Band gaps of crystals of space group Pnma

Here we list band gaps for 6 crystals of space group Pnma. The calculations used PBE+D3 and were run in PySCF. The crystal structures were relaxed with PBE+D3(BJ) before these calculations. The mean atomic mass is given by the formula of each crystal. It is not a result of the calculations.

| crystal | mean atomic mass (u) | band gap (eV) |
|---|---|---|
| As2Se3 | 77.4 | 0.6 |
| Sb2Se3 | 96.1 | 0.7 |
| In2Se3 | 93.3 | 0.8 |
| Bi2Se3 | 131.0 | 0.9 |
| BiSI | 122.6 | 1.6 |
| BaI2 | 130.4 | 3.5 |

BaI2 has the largest band gap in the table, 3.5 eV. As2Se3 has the smallest band gap, 0.6 eV. In most cases, the mean atomic mass is higher where the band gap is larger. This is a tendency, not a rule. One exception is In2Se3. It has a larger band gap than Sb2Se3 (0.8 eV against 0.7 eV), but its mean atomic mass is lower (93.3 u against 96.1 u). Replacing one element by the next one down its group raises the band gap each time: As2Se3 0.6 eV, Sb2Se3 0.7 eV, Bi2Se3 0.9 eV.

PBE+D3 usually gives band gaps that are smaller than measured values.